# Table of mean nearest-neighbour distance and band gap for crystals of space group C2 that contain oxygen

This table covers mean nearest-neighbour distance and band gap for 11 crystals of space group C2 that contain oxygen. The numbers come from calculations. They were run in Quantum ESPRESSO with PBE. The atomic mass column needs no calculation. The formula fixes it.

| crystal | mean nearest-neighbour distance (Å) | band gap (eV) | mean atomic mass (u) |
|---|---|---|---|
| Li4SiCO6 | 1.6219 | 3.73 | 13.65 |
| ScAlN2O8 | 1.4660 | 3.93 | 19.00 |
| YAlSi2O7 | 1.7133 | 4.84 | 25.82 |
| NaInH2O2 | 1.4775 | 0.00 | 28.64 |
| Ti3GeO8 | 1.7866 | 3.52 | 28.69 |
| Li4ZrPbO6 | 2.0880 | 2.40 | 35.18 |
| LiTaNbAgO6 | 2.0121 | 2.39 | 48.47 |
| Hf3GeO8 | 1.8606 | 4.50 | 61.34 |
| Cs2BiPO4 | 2.1541 | 1.87 | 71.22 |
| Cs2BiAsO4 | 2.2229 | 2.33 | 76.71 |
| CsTlBi2O4 | 2.3002 | 2.32 | 102.41 |

The top value of the mean nearest-neighbour distance belongs to CsTlBi2O4: 2.3002 Å. The bottom value belongs to ScAlN2O8: 1.4660 Å. A larger mean nearest-neighbour distance mostly goes with a higher mean atomic mass. The link is not strict. Li4ZrPbO6 and Hf3GeO8 break this trend. Li4ZrPbO6 has the larger mean nearest-neighbour distance of the two, 2.0880 Å against 1.8606 Å. Yet its mean atomic mass is lower: 35.18 u against 61.34 u. A band gap calculated with PBE is usually smaller than the measured one.